# Scandium-doped crystals, substitution energy and maximum gap near the Fermi level

We ran r2SCAN+rVV10 calculations in the unnamed plane-wave code for 11 scandium-doped crystals. The table gives the resulting substitution energy and maximum gap near the Fermi level for each of them.

| crystal | crystal structure | defect | substitution energy (eV) | max. gap near the Fermi level (eV) |
|---|---|---|---|---|
| PbTiO3 | P4mm | Sc-doped, cell of 40 atoms | -3.7 | 2.08 |
| Bi4Sb2Te9 | C2/m | Sc-doped, cell of 30 atoms | -3.2 | 0.87 |
| Cu2ZnSnS4 | I-4 | Sc-doped, cell of 32 atoms | -3.1 | 0.71 |
| Ge2BiSbTe5 | R3m | Sc-doped, cell of 36 atoms | -2.8 | 0.22 |
| SnS2 | P6_3mc | Sc-doped, cell of 24 atoms | -2.5 | 1.05 |
| Mg2InAgTe4 | I-42m | Sc-doped, cell of 40 atoms | -1.7 | 1.81 |
| InSe | P6_3/mmc | Sc-doped, cell of 32 atoms | -1.4 | 0.90 |
| WMoSe2S2 | P-6m2 | Sc-doped, cell of 24 atoms | -0.4 | 0.34 |
| La2O3 | P-3m1 | Sc-doped, cell of 45 atoms | 0.4 | 4.16 |
| LiLa2FeO6 | R-3 | Sc-doped, cell of 40 atoms | 1.6 | 1.26 |
| TiSiC2 | R3m | Sc-doped, −1% biaxial strain in the (0001) plane, cell of 64 atoms | 1.9 | 1.45 |

The highest substitution energy in the table belongs to Sc-doped TiSiC2, with 1.9 eV, and the lowest to Sc-doped PbTiO3, with -3.7 eV. If you sort the crystals by substitution energy, the maximum gap near the Fermi level does not rise or fall in any clear pattern.

The defect energies are for neutral defects, with atoms exchanged with the pure elements.